The following table gives calculated density of states near the Fermi level and formation energy for 7 crystals of four elements. The calculations used PBEsol as implemented in GPAW. The mean atomic mass is determined by the formula and is independent of the calculations.

```
crystal	DOS within 0.2 eV of the Fermi level (states/eV per atom)	mean atomic mass (u)	formation energy (eV/atom)
Co3NiCu3Ag (P-6m2)	0.83	67	0.22
YNi2B2C (I4/mmm)	0.47	40	-0.56
GaCoAgSb (Pmn2_1)	0.40	90	0.00
NiPd2IrSi2 (P3m1)	0.38	87	-0.51
Pd2PtRuGe4 (Pm)	0.36	100	-0.47
Al4CoNiAg2 (I4mm)	0.33	55	-0.26
SrTiB4C4 (P4/m)	0.13	23	-0.15
```

Among the crystals listed, Co3NiCu3Ag has the highest formation energy, at 0.22 eV/atom, and YNi2B2C the lowest formation energy, at -0.56 eV/atom. Across the table, the density of states near the Fermi level and the formation energy vary without a recognizable connection. The mean formation energy is -0.01 eV/atom for the 3 crystals that contain cobalt and -0.42 eV/atom for all other crystals in the table.